**Calculated formation energy and volume per atom for crystals that contain nickel**

The following formation energy and volume per atom of 10 crystals that contain nickel were calculated with VASP 6.6.1 at the PBE level. The formula alone fixes the mean atomic mass, so this column is not a computed result.

```
crystal	structure	mean atomic mass (u)	formation energy (eV/atom)	volume per atom (Å³)
HoZnNi2	Pnma	86.92	-0.365	15.92
TiNiAs	Pnma	60.49	-0.770	13.87
ZnNiC2O6	R-3	24.41	-1.286	9.53
BaNiGe	Pnma	89.55	-0.504	25.35
Cs2NiAs2	Cmcm	94.87	-0.422	33.16
FeCoNi	P3m1	57.82	0.028	11.17
Pr2MgNi2	P4/mbm	84.70	-0.286	22.16
YZn4Al4Ni4	I4/mmm	53.32	-0.451	14.23
NdNi4B4	P4_2/n	46.92	-0.391	10.82
InCoNi	P6_3/mmc	77.48	0.195	14.12
```

Sorting by mean atomic mass does not bring the formation energies into any clear order. Averaged over the 3 crystals that contain zinc, the formation energy is -0.701 eV/atom, compared with -0.307 eV/atom for the rest. InCoNi has the highest formation energy in the table (0.195 eV/atom), and ZnNiC2O6 has the lowest formation energy (-1.286 eV/atom).